Calculations with revPBE in GPAW gave the effective hole mass and minimum direct gap shown here. The set covers 16 crystals of four elements. Relaxation of the structures preceded these runs and used PBE. Some of these crystals exist only on paper. Whether all of them can be made is not shown by calculations like these.

| crystal | hole mass (mₑ) | minimum direct gap (eV) |
|---|---|---|
| CdCo4HgO8 (F-43m) | 7.643 | 0.59 |
| TaNbV2O10 (Pm) | 3.924 | 1.73 |
| Li2NbBiO6 (Amm2) | 3.322 | 0.52 |
| Li2NbVO6 (R3) | 2.857 | 2.70 |
| ScInCu2O4 (P-3m1) | 2.813 | 0.95 |
| SiGeSn2O8 (Cmm2) | 1.648 | 0.98 |
| Li2TaNbO6 (C2) | 1.605 | 3.94 |
| K2TaNbO6 (P4mm) | 1.565 | 2.41 |
| YAlIn2N4 (Cm) | 1.458 | 1.01 |
| NaLiSO (P3m1) | 1.258 | 0.44 |
| LaYCdO4 (I4mm) | 1.221 | 2.11 |
| ZrTiGe2O6 (I4mm) | 0.744 | 2.88 |
| AlGaIn2N4 (Cm) | 0.272 | 0.77 |
| BaSrMg4As4 (P-3m1) | 0.261 | 1.48 |
| BaSrMg4Sb4 (P-3m1) | 0.234 | 1.48 |
| Cs2TlBiBr6 (Fm-3m) | 0.185 | 1.77 |

No clear trend links the effective hole mass to the minimum direct gap here. The effective hole mass is largest for CdCo4HgO8 and smallest for Cs2TlBiBr6. The two values are 7.643 mₑ and 0.185 mₑ.